# Table of volume per atom, Debye temperature and minimum optical phonon frequency for crystals of four elements

For each of 15 crystals of four elements, the table records the volume per atom, Debye temperature and minimum optical phonon frequency as calculated with PET-OMat-S in UPET.

| crystal | structure | volume per atom (Å³) | elastic Debye temperature (K) | min. optical phonon at Γ (cm⁻¹) |
|---|---|---|---|---|
| ScAl3Ga2N6 | Cm | 11.635 | 682.6 | 142.58 |
| Zr2HfMoN4 | C2/m | 11.537 | 522.0 | −44.94 |
| ZrHfCo4Si4 | C2/m | 13.457 | 501.7 | 97.37 |
| HfTi2MoSi4 | Pm | 15.220 | 492.1 | 138.50 |
| Nb2W2As3P5 | Cm | 16.515 | 450.3 | 80.17 |
| TiAlIrRu | P4mm | 14.220 | 435.0 | 138.10 |
| ScIn2Cu3O6 | C2/m | 13.879 | 392.2 | 63.42 |
| CoNi2PtSi2 | P3m1 | 11.796 | 351.8 | 112.38 |
| KV2SbO8 | R-3 | 16.820 | 349.3 | 21.82 |
| NaNbCrS4 | P2/m | 20.878 | 314.9 | −86.02 |
| Al3CuAs2Te2 | P-4m2 | 25.655 | 296.0 | 52.02 |
| MnAl4HgSe8 | F-43m | 23.068 | 266.9 | 54.88 |
| Cu6HS2Cl | C2 | 14.366 | 239.9 | 40.60 |
| LaNi2PbS6 | Fm-3m | 18.979 | 182.0 | −148.84 |
| CoCuAuSn | P3m1 | 17.467 | 181.1 | 98.10 |

The volume per atom ranges from 11.537 Å³ for Zr2HfMoN4 to 25.655 Å³ for Al3CuAs2Te2. There is a general tendency for the volume per atom to be smaller in crystals with a higher Debye temperature. One exception is HfTi2MoSi4: its Debye temperature of 492.1 K is higher than the 351.8 K of CoNi2PtSi2, but its volume per atom, 15.220 Å³, is larger than that of CoNi2PtSi2, 11.796 Å³. Crystals that contain hafnium, 3 in number, show a mean volume per atom of 13.405 Å³, compared with 17.107 Å³ for the rest. Imaginary frequencies appear in the phonon table as negative values. Any such value means that the structure is unstable in its present form.